Here are the elastic constant C13 and lattice parameter a I got for 6 crystals of space group I-4 that contain sulfur. All values were calculated in GPAW with r2SCAN.

```
crystal	C13 (GPa)	a (Å)
Al4SeC2S	87.5	5.10
ZnCu2SiS4	71.5	5.27
Li2ZnSiS4	42.2	5.57
In4SeC2S	68.5	5.63
ZnAg2SiS4	59.4	5.71
In2CdS4	27.4	5.72
```

Crystals with a higher elastic constant C13 mostly had a smaller lattice parameter a. One exception was In4SeC2S: its elastic constant C13 was higher than that of Li2ZnSiS4 (68.5 GPa against 42.2 GPa), yet its lattice parameter a was larger (5.63 Å against 5.57 Å). In2CdS4 had the largest lattice parameter a in the table (5.72 Å), and Al4SeC2S had the smallest lattice parameter a (5.10 Å).